### The Debye temperature and minimum optical phonon frequency of crystals that contain silicon

Here are 9 crystals that contain silicon with their Debye temperature and minimum optical phonon frequency. None of these numbers were measured. They come from r2SCAN calculations run in GPAW.

```
crystal     structure  elastic Debye temperature (K)  min. optical phonon at Γ (cm⁻¹)
TiSiC2           P3m1                         737.73                             99.9
Si3Ge           P-4m2                         546.97                            132.2
Si3Ge            P3m1                         545.62                             93.1
Si5Ge3          P-43m                         507.16                            108.0
NiSi2        fluorite                         491.30                            318.3
SiGe            P-3m1                         474.01                             83.8
SiSn         wurtzite                         336.99                             53.1
ZnAg2SiS4         I-4                         263.34                             37.5
ZnSiBiSb   I2_12_12_1                         239.24                             45.9
```

As a rule, the minimum optical phonon frequency goes up with the Debye temperature. It is a tendency, not a law. TiSiC2 and NiSi2 go against the trend. The Debye temperature is 737.73 K for TiSiC2 and 491.30 K for NiSi2. But the minimum optical phonon frequency is 99.9 cm⁻¹ for TiSiC2 and 318.3 cm⁻¹ for NiSi2, so it is lower for TiSiC2.